## The net spin moment per atom and density of crystals of four elements

Using VASP and the r2SCAN+rVV10 method, we computed the net spin moment per atom and density for 6 crystals of four elements, and the table gathers them in one place. Only the mean atomic mass does not come from the calculations, since it is determined by the formula.

| crystal | structure | net moment per atom (μB) | density (g/cm³) | mean atomic mass (u) |
|---|---|---|---|---|
| Ba2NbFeO6 | P4/mmm | 0.48 | 6.48 | 52 |
| InCoAgAu | I-4m2 | 0.00 | 11.84 | 120 |
| LiYbRhSb | F-43m | 0.00 | 9.46 | 101 |
| VWSe2S2 | P-6m2 | 0.16 | 6.60 | 76 |
| NiH12N6O4 | C2/m | 0.09 | 2.02 | 10 |
| AgMoP2Se6 | C2 | 0.30 | 5.15 | 74 |

There is a general tendency in the table for a higher mean atomic mass to go along with a higher density. Compare AgMoP2Se6 and Ba2NbFeO6: the mean atomic mass is higher for AgMoP2Se6 (74 u, against 52 u), while the density is lower (5.15 g/cm³, against 6.48 g/cm³). Of the two, AgMoP2Se6 is the less dense even though its atoms are heavier. The explanation lies entirely in the space they occupy: 23.86 Å³ per atom in AgMoP2Se6, against 13.31 Å³ in Ba2NbFeO6.